Calculated gap between filled and empty levels and maximum atomic spin moment for point defects in crystals that contain boron

Using VASP with PBEsol, the gap between filled and empty levels and maximum atomic spin moment were calculated for 9 point defects in crystals that contain boron, and the results are collected in the table below.

```json
[
  {"crystal": "BaInBO3F2", "crystal structure": "P-62c", "defect": "Ba vacancy, cell of 47 atoms", "gap between filled and empty levels (eV)": 0.00, "max. spin moment of an atom (μB)": 0.10},
  {"crystal": "BaGaBH2O3", "crystal structure": "P6_3/m", "defect": "16.7% Ge", "gap between filled and empty levels (eV)": 0.36, "max. spin moment of an atom (μB)": 0.19},
  {"crystal": "Al3B5N8", "crystal structure": "Cm", "defect": "Ge-doped, cell of 32 atoms", "gap between filled and empty levels (eV)": 0.00, "max. spin moment of an atom (μB)": 0.17},
  {"crystal": "CuBC4N4", "crystal structure": "P-43m", "defect": "Pb-doped, cell of 40 atoms", "gap between filled and empty levels (eV)": 0.50, "max. spin moment of an atom (μB)": 0.23},
  {"crystal": "LaB2ClO4", "crystal structure": "P-1", "defect": "Ge-doped, cell of 32 atoms", "gap between filled and empty levels (eV)": 0.55, "max. spin moment of an atom (μB)": 0.32},
  {"crystal": "LiSiBO4", "crystal structure": "I-4", "defect": "Si vacancy, cell of 34 atoms", "gap between filled and empty levels (eV)": 0.35, "max. spin moment of an atom (μB)": 0.66},
  {"crystal": "Sr2BBrN2", "crystal structure": "R-3m", "defect": "Sr vacancy, cell of 23 atoms", "gap between filled and empty levels (eV)": 0.36, "max. spin moment of an atom (μB)": 0.31},
  {"crystal": "BSb", "crystal structure": "zinc blende", "defect": "Sb vacancy, cell of 31 atoms", "gap between filled and empty levels (eV)": 0.00, "max. spin moment of an atom (μB)": 0.09},
  {"crystal": "TlBS3", "crystal structure": "P2_1/c", "defect": "25% Si", "gap between filled and empty levels (eV)": 0.11, "max. spin moment of an atom (μB)": 0.20}
]
```

Looking at the maximum atomic spin moment, the two ends of the range are the Si vacancy in LiSiBO4 with 0.66 μB and the Sb vacancy in BSb with 0.09 μB. On the whole, the gap between filled and empty levels tends to be larger where the maximum atomic spin moment is larger. An exception is the Si vacancy in LiSiBO4: its maximum atomic spin moment is larger than that of Pb-doped CuBC4N4 (0.66 μB against 0.23 μB), yet its gap between filled and empty levels is smaller (0.35 eV against 0.50 eV).